The table covers 8 films that contain aluminium. Its columns give the mean nearest-neighbour distance, band gap and surface energy, computed with r2SCAN in VASP 6.6.1.

| crystal | crystal structure | film | mean nearest-neighbour distance (Å) | band gap (eV) | surface energy (J/m²) |
|---|---|---|---|---|---|
| TaNb2Al9(001) | Immm | 11.5 Å | 2.6919 | 0.00 | 2.144 |
| NbAlRu2(110) | Heusler | 4.3 Å | 2.5269 | 0.00 | 2.637 |
| Al3Fe2(001) | I4/mmm | 14.2 Å | 2.4118 | 0.00 | 1.251 |
| Al2GaSb3(11-20) | P3m1 | 6.5 Å | 2.6594 | 0.27 | 0.651 |
| Al2InBP4(11-20) | P3m1 | 9.4 Å | 2.2135 | 1.19 | 0.407 |
| Al3Ga2P5(010) | Cm | 7.7 Å | 2.3277 | 1.67 | 0.983 |
| AlGa2As2P(010) | Cm | 4.0 Å | 2.3300 | 2.13 | 0.650 |
| Al3SbPN(010) | Cm | 3.6 Å | 2.0240 | 2.15 | 0.467 |

Compare the band gap with the mean nearest-neighbour distance. In most cases the crystal whose band gap is larger has the smaller mean nearest-neighbour distance. Al2GaSb3(11-20) and Al3Fe2(001) break the pattern. With 0.27 eV against 0.00 eV, Al2GaSb3(11-20) has the larger band gap. Its mean nearest-neighbour distance of 2.6594 Å is larger than the 2.4118 Å of Al3Fe2(001). TaNb2Al9(001) has the largest mean nearest-neighbour distance in the table, at 2.6919 Å. Al3SbPN(010) has the smallest mean nearest-neighbour distance, at 2.0240 Å.